Listed here are 9 films that contain tantalum together with their density of states near the Fermi level and work function, which were computed with vdW-DF-C09 using SIESTA. Each structure entered these calculations after a prior relaxation with PBEsol.

```
crystal         crystal structure                    film  DOS within 0.2 eV of the Fermi level (states/eV per atom)  work function (eV)
Zr2TaN3(10-10)                  –  8 Å, Ta at the surface                                                        0.3               3.430
TaNb(100)                  P2_1/m                   8.4 Å                                                        1.2               3.559
Ta2Be(101)                 I4/mcm                   9.4 Å                                                        0.8               3.764
TaC(110)                rock salt                   7.9 Å                                                        0.5               3.943
TaN(10-10)              NiAs type                  10.0 Å                                                        0.4               4.073
TaNb3V2C6(100)               C2/m                   4.6 Å                                                        0.7               4.207
TaWSi4(100)                  Cmmm                   4.6 Å                                                        0.8               4.418
TaW3(010)                    Cmmm                   9.0 Å                                                        0.7               4.581
TaCrO4(100)                  Cmmm                   9.7 Å                                                        0.4               4.858
```

The density of states near the Fermi level ranges from 0.3 states/eV per atom for Zr2TaN3(10-10) up to 1.2 states/eV per atom for TaNb(100). The density of states near the Fermi level and the work function show no clear relation to each other in this table.